Volume per atom and net spin moment per atom, calculated for crystals that contain chromium

For each of 12 crystals that contain chromium, the table gives the volume per atom and net spin moment per atom as calculated with PBE in VASP 6.6.1.

```
crystal,structure,volume per atom (Å³),net moment per atom (μB)
Cr6Fe11C5,C2/m,9.49,0.098
LiCrC2O6,R32,10.08,0.300
CrCo2SiB,Cmcm,10.34,0.000
LuCr2Fe10,Immm,12.43,1.308
ScCr8CoSi2,I4_1/amd,12.86,0.000
CrGa2Co3W2,Pn-3m,12.87,0.249
ZrCr6Si6,P6/mmm,13.06,0.000
Cr2Ru3Si,P6_3/mmc,14.03,0.000
Sc2Cr4Ge5,Ibam,14.75,0.226
LaCrGa4,Pmma,19.36,0.385
La4CrGa6Ge6,Im-3m,20.91,0.102
Mg2CrTl5B2,P4/mbm,22.62,0.409
```

The mean net spin moment per atom is 0.000 μB over the 4 crystals that contain silicon and 0.385 μB over the remainder. In this table the volume per atom and the net spin moment per atom show no clear relation.

With PBE, volumes typically exceed measured values by a small margin, and densities are correspondingly slightly low.